Calculated band gap, density and volume per atom for crystals with the wurtzite structure

I calculated the band gap, density and volume per atom of 6 crystals with the wurtzite structure with r2SCAN-L, using VASP, and the table lists the results.

| crystal | band gap (eV) | density (g/cm³) | volume per atom (Å³) |
|---|---|---|---|
| MgS | 3.97 | 2.1 | 22.2 |
| BP | 1.27 | 3.0 | 11.7 |
| SiC | 2.57 | 3.2 | 10.3 |
| GaN | 1.95 | 6.0 | 11.5 |
| BSb | 0.97 | 6.1 | 18.1 |
| PdTe | 0.00 | 7.3 | 26.7 |

I see a general tendency for the density to be lower in crystals whose band gap is larger. SiC has a larger band gap than BP (2.57 eV against 1.27 eV), yet its density is higher: 3.2 g/cm³ against 3.0 g/cm³. The largest band gap in the table belongs to MgS (3.97 eV), the smallest to PdTe (0.00 eV).